I used VASP 6.6.1 with PBE+D3 to calculate the minimum direct gap, mean nearest-neighbour distance and density of the 14 crystals that contain selenium in this table.

```
crystal,structure,minimum direct gap (eV),mean nearest-neighbour distance (Å),density (g/cm³)
BeSe,zinc blende,4.4,2.23,4.298
MgSe,zinc blende,2.7,2.56,3.312
Al2SeS,R3m,2.4,2.39,2.914
K2SeBr6,Fm-3m,1.9,2.84,3.632
SnSe2,Ibam,1.5,2.58,4.615
NaInSe2,R-3m,1.3,2.84,5.127
Sn2SeS3,Cm,1.2,2.61,4.717
GeSe2,Ibam,1.0,2.40,4.293
Zn4Te2SeS,Pmm2,1.0,2.46,5.299
Sb2Se3,Pnma,0.8,2.68,5.753
GaSe,P6_3/mmc,0.8,2.46,4.912
Na2Se3,Cmc2_1,0.7,2.69,3.910
BiSb3Te2Se4,Pm,0.3,2.86,6.465
As2Se3,R-3m,0.3,2.67,5.522
```

As a rule in this table, a higher density goes together with a smaller minimum direct gap. NaInSe2 and Na2Se3 go against this. NaInSe2 has the higher density of the two, 5.127 g/cm³ compared with 3.910 g/cm³, but its minimum direct gap, 1.3 eV, is larger than the 0.7 eV of Na2Se3. The density is almost equal for BeSe and GeSe2, 4.298 g/cm³ against 4.293 g/cm³, yet the minimum direct gap differs clearly, 4.4 eV against 1.0 eV.